GPAW 26.7.0 calculations with LDA supplied the effective electron mass and minimum direct gap of the 15 crystals that contain silicon tabulated below. All structures were first relaxed with PBEsol. Only the formula is needed for the mean atomic mass, which is therefore not a result of the calculations.

| crystal | mean atomic mass (u) | electron mass (mₑ) | minimum direct gap (eV) |
|---|---|---|---|
| SiO2 (I4_1/amd) | 20.03 | 0.43 | 6.775 |
| Si2CO6 (C2) | 18.24 | 0.78 | 6.333 |
| HfSiO4 (P2) | 45.10 | 0.66 | 4.564 |
| Si3GeO8 (P2/m) | 23.74 | 0.48 | 3.804 |
| LiGaSiO4 (C2/m) | 24.11 | 0.42 | 3.496 |
| Si3SnO8 (C2) | 27.58 | 0.74 | 3.417 |
| Mg4SiSnO8 (P3m1) | 26.57 | 0.42 | 2.899 |
| SiGeSn2O8 (P3) | 38.84 | 0.64 | 2.736 |
| SnSiO4 (P2_1) | 35.13 | 0.53 | 2.508 |
| SnSiO4 (I4_1md) | 35.13 | 0.28 | 2.356 |
| Si2GeSnO8 (Pmmm) | 31.29 | 0.30 | 2.042 |
| HfSiGe4N8 (R3m) | 43.51 | 0.46 | 1.927 |
| Si2GePbO8 (C2/m) | 38.67 | 0.26 | 1.297 |
| SiGeSn2O8 (Cmmm) | 38.84 | 0.22 | 1.169 |
| Os4Si3Ge (R3) | 114.73 | 1.73 | 0.497 |

Between Os4Si3Ge, at 0.497 eV, and SiO2, at 6.775 eV, lie all other minimum direct gaps of the table. The minimum direct gap and the mean atomic mass mostly move in opposite directions in this table.

HfSiO4 runs against this tendency: its minimum direct gap of 4.564 eV is larger than that of Si2GeSnO8 (2.042 eV), yet its mean atomic mass, 45.10 u, is higher than the 31.29 u of Si2GeSnO8. A mean minimum direct gap of 1.925 eV holds for the 7 crystals that contain germanium. For the remaining crystals it is 4.043 eV.

Some of these crystals exist only on paper, and calculations like these do not tell whether all of them can be made.